**Density of states near the Fermi level, density and volume per atom computed for crystals of space group P-6m2**

For 7 crystals of space group P-6m2, the table gives the density of states near the Fermi level, density and volume per atom as calculated in ABINIT at the PBEsol level.

```json
[
  {"crystal": "NbRuN2", "DOS within 0.2 eV of the Fermi level (states/eV per atom)": 0.91, "density (g/cm³)": 8.94, "volume per atom (Å³)": 10.312},
  {"crystal": "Al6CuIr", "DOS within 0.2 eV of the Fermi level (states/eV per atom)": 0.33, "density (g/cm³)": 5.68, "volume per atom (Å³)": 15.273},
  {"crystal": "ZrTaN2", "DOS within 0.2 eV of the Fermi level (states/eV per atom)": 0.36, "density (g/cm³)": 11.30, "volume per atom (Å³)": 11.025},
  {"crystal": "Mo2SbAs", "DOS within 0.2 eV of the Fermi level (states/eV per atom)": 0.57, "density (g/cm³)": 9.24, "volume per atom (Å³)": 17.463},
  {"crystal": "Ti5C2N3", "DOS within 0.2 eV of the Fermi level (states/eV per atom)": 0.82, "density (g/cm³)": 5.11, "volume per atom (Å³)": 9.915},
  {"crystal": "In2CO", "DOS within 0.2 eV of the Fermi level (states/eV per atom)": 0.13, "density (g/cm³)": 6.96, "volume per atom (Å³)": 15.367},
  {"crystal": "TaNbC2", "DOS within 0.2 eV of the Fermi level (states/eV per atom)": 0.81, "density (g/cm³)": 10.91, "volume per atom (Å³)": 11.338}
]
```

Compared pair by pair, the crystal whose volume per atom is larger usually has the lower density of states near the Fermi level. The tendency does not hold for Mo2SbAs and Al6CuIr. Although Mo2SbAs has a larger volume per atom (17.463 Å³ against 15.273 Å³), its density of states near the Fermi level of 0.57 states/eV per atom is higher than the 0.33 states/eV per atom of Al6CuIr. Of all entries, NbRuN2 has the highest density of states near the Fermi level (0.91 states/eV per atom) and In2CO the lowest density of states near the Fermi level (0.13 states/eV per atom).